In this section we turn to 10 films that contain barium, whose electron affinity, ionisation energy and band gap were calculated with PBE using GPAW 26.7.0 and are set out in the table below. Before these calculations were made, the structures had been relaxed with a different method, PBEsol.

| crystal | crystal structure | film | electron affinity (eV) | ionisation energy (eV) | band gap (eV) |
|---|---|---|---|---|---|
| BaLaScHfO6(001) | – | 9 Å, Sc at the surface | 2.168 | 5.8 | 3.65 |
| BaLaYHfO6(001) | – | 9 Å, Y at the surface | 1.541 | 4.8 | 3.24 |
| BaH2(010) | Pnma | 4.1 Å | 1.424 | 4.1 | 2.72 |
| BaSrS2(110) | – | 8 Å, Ba at the surface | 1.438 | 3.5 | 2.09 |
| BaO(001) | rock salt | 14.0 Å | 1.019 | 3.1 | 2.08 |
| BaHfS3(11-20) | P3m1 | 8.9 Å | 2.452 | 4.3 | 1.82 |
| BaSnS2(010) | P2_1/c | 18.0 Å | 1.952 | 3.7 | 1.72 |
| BaPbS2(11-20) | R-3m | 6.5 Å | 2.928 | 3.5 | 0.57 |
| BaNaP(10-10) | P-62m | 6.8 Å | 2.055 | 2.6 | 0.54 |
| Ba9Sc2GaN9(0001) | – | 8 Å, Sc at the surface | 1.974 | 2.4 | 0.40 |

A tendency can be seen between the two properties, in that a higher ionisation energy usually comes with a larger band gap. Compare BaHfS3(11-20) and BaSrS2(110). Although the ionisation energy of BaHfS3(11-20) is higher (4.3 eV against 3.5 eV), its band gap (1.82 eV) is smaller than the 2.09 eV of BaSrS2(110).

BaSnS2(010) and BaO(001) form another such case. The ionisation energy of BaSnS2(010) (3.7 eV) is higher than that of BaO(001) (3.1 eV), and still the band gap of BaSnS2(010) is smaller, at 1.72 eV compared with 2.08 eV. Averaged over the 3 crystals that contain oxygen, the band gap comes to 2.99 eV, compared with 1.41 eV for the remainder.